Table of volume per atom and density for crystals that contain cadmium

For 18 crystals that contain cadmium, the volume per atom and density given below were calculated with MACE-MPA-0 using MACE 0.3.16. The mean atomic mass is not a calculated result but follows directly from the chemical formula.

```
crystal        structure  mean atomic mass (u)  volume per atom (Å³)  density (g/cm³)
CdTe                 R3m                 120.0                  36.8              5.4
Cs2Cd3SeN2        P6/mmm                  88.8                  36.0              4.1
CdHg6Te5Se2          R3m                 150.8                  35.3              7.1
CdPb5Te6            C2/m                 159.5                  34.2              7.7
BeCdHgTe3           P3m1                 117.5                  32.0              6.1
Zn2CdHgTe2Se2       Cmm2                 107.1                  30.0              5.9
Cd2AsBr             P3m1                  94.9                  28.1              5.6
Mg3CdHgSe4S           Pm                  73.4                  27.7              4.4
Mg2ZnCdSe4            Cm                  67.8                  27.0              4.2
CaGa2CdPd         P4/nmm                  79.7                  21.4              6.2
Zn2Cd4Se3S3        P-3m1                  76.1                  20.8              6.1
TiCd                R-3m                  80.1                  19.1              7.0
ZnCd2SnO4           Pmm2                  59.1                  16.6              5.9
CdCu2           I4_1/amd                  79.8                  15.0              8.9
ZnCdO2             P-4m2                  52.4                  14.5              6.0
Cd2MoSiO7             Cm                  41.9                  14.4              4.8
CdSnO3              Pnma                  55.8                  12.5              7.4
SrLi8CdB4O12        P2/m                  18.9                  10.7              2.9
```

Of all entries, the largest volume per atom belongs to CdTe (36.8 Å³) and the smallest volume per atom to SrLi8CdB4O12 (10.7 Å³). The mean atomic mass and the volume per atom tend to rise together in this table. One departure from the trend concerns TiCd and Mg3CdHgSe4S. The mean atomic mass is 80.1 u for TiCd and 73.4 u for Mg3CdHgSe4S, while the volume per atom is 19.1 Å³ and 27.7 Å³ respectively, so the volume per atom of TiCd is smaller. Another counterexample is CdCu2, whose mean atomic mass is higher than that of Mg2ZnCdSe4 (79.8 u against 67.8 u), while its volume per atom, at 15.0 Å³, is smaller than the 27.0 Å³ of Mg2ZnCdSe4.